**Crystals of space group P4/mmm that contain oxygen: minimum direct gap, effective electron mass and effective hole mass**

The minimum direct gap, effective electron mass and effective hole mass given here for 8 crystals of space group P4/mmm that contain oxygen are computed values. They come from mBJ calculations carried out with VASP. Structural relaxation was done separately, using r2SCAN. The column for mean atomic mass needs no calculation. The formula of each crystal determines it.

<table>
<tr><th>crystal</th><th>minimum direct gap (eV)</th><th>electron mass (mₑ)</th><th>hole mass (mₑ)</th><th>mean atomic mass (u)</th></tr>
<tr><td>BaHfAl2O6</td><td>3.881</td><td>0.7</td><td>2.5</td><td>46.58</td></tr>
<tr><td>BaHfGa2O6</td><td>3.693</td><td>0.7</td><td>1.4</td><td>55.13</td></tr>
<tr><td>Sr3HfSn2O9</td><td>4.102</td><td>0.4</td><td>1.9</td><td>54.85</td></tr>
<tr><td>BaSr2Zr3O9</td><td>4.614</td><td>0.6</td><td>1.7</td><td>48.68</td></tr>
<tr><td>Sr2NbAlO6</td><td>1.883</td><td>0.5</td><td>1.5</td><td>39.11</td></tr>
<tr><td>Ba3Ti2SnO9</td><td>2.877</td><td>0.9</td><td>1.5</td><td>51.36</td></tr>
<tr><td>Sr3Zr2PbO9</td><td>2.494</td><td>0.4</td><td>0.6</td><td>53.10</td></tr>
<tr><td>LaScAl2O6</td><td>2.802</td><td>1.3</td><td>0.9</td><td>33.38</td></tr>
</table>

Sorting by effective hole mass roughly sorts the crystals by minimum direct gap as well. Where the effective hole mass is larger, the minimum direct gap is usually larger. Compare BaHfAl2O6 with BaSr2Zr3O9. The effective hole mass is 2.5 mₑ for BaHfAl2O6 and 1.7 mₑ for BaSr2Zr3O9. The minimum direct gap, however, is 3.881 eV for BaHfAl2O6 and 4.614 eV for BaSr2Zr3O9, so that of BaHfAl2O6 is smaller. Sr2NbAlO6 and LaScAl2O6 likewise depart from the tendency. Of the two, Sr2NbAlO6 has the larger effective hole mass (1.5 mₑ against 0.9 mₑ). Its minimum direct gap (1.883 eV) is still smaller than that of LaScAl2O6 (2.802 eV). Averaged over the 3 crystals that contain hafnium, the minimum direct gap is 3.892 eV. Averaged over the rest, it is 2.934 eV.